### Electron affinity, band gap, ionisation energy and surface energy for a set of films that contain oxygen

Below are the calculated electron affinity, band gap, ionisation energy and surface energy of 8 films that contain oxygen. All values were obtained with PBEsol in GPAW 26.7.0.

| crystal | crystal structure | film | electron affinity (eV) | band gap (eV) | ionisation energy (eV) | surface energy (J/m²) |
|---|---|---|---|---|---|---|
| SnSiO4(010) | P2_1/c | 9.1 Å | 5.850 | 1.98 | 7.8 | 1.15 |
| TiO2(001) | P2_1/c | 4.9 Å | 4.661 | 2.83 | 7.5 | 0.83 |
| Zn2SO(110) | P4/mmm | 4.7 Å | 4.457 | 1.36 | 5.8 | 0.05 |
| Sb2O3(001) | Pccn | 10.8 Å | 3.492 | 1.89 | 5.4 | 0.79 |
| LuNbO4(001) | P2/c | 5.2 Å | 3.372 | 3.97 | 7.3 | 0.96 |
| Ca2SnO4(010) | Pbam | 9.7 Å | 2.453 | 2.72 | 5.2 | 1.31 |
| BaO2(001) | I4/mmm | 6.8 Å | 2.115 | 2.26 | 4.4 | 0.29 |
| ZrHfO4(010) | Pmmn | 8.9 Å | 2.075 | 3.06 | 5.1 | 1.58 |

At 7.8 eV, the ionisation energy of SnSiO4(010) is the highest in the set. That of BaO2(001), 4.4 eV, is the lowest. Crystals with a higher ionisation energy tend to have a larger electron affinity. LuNbO4(001) and Zn2SO(110) run against this tendency: LuNbO4(001) has the higher ionisation energy (7.3 eV against 5.8 eV), yet its electron affinity is smaller (3.372 eV against 4.457 eV).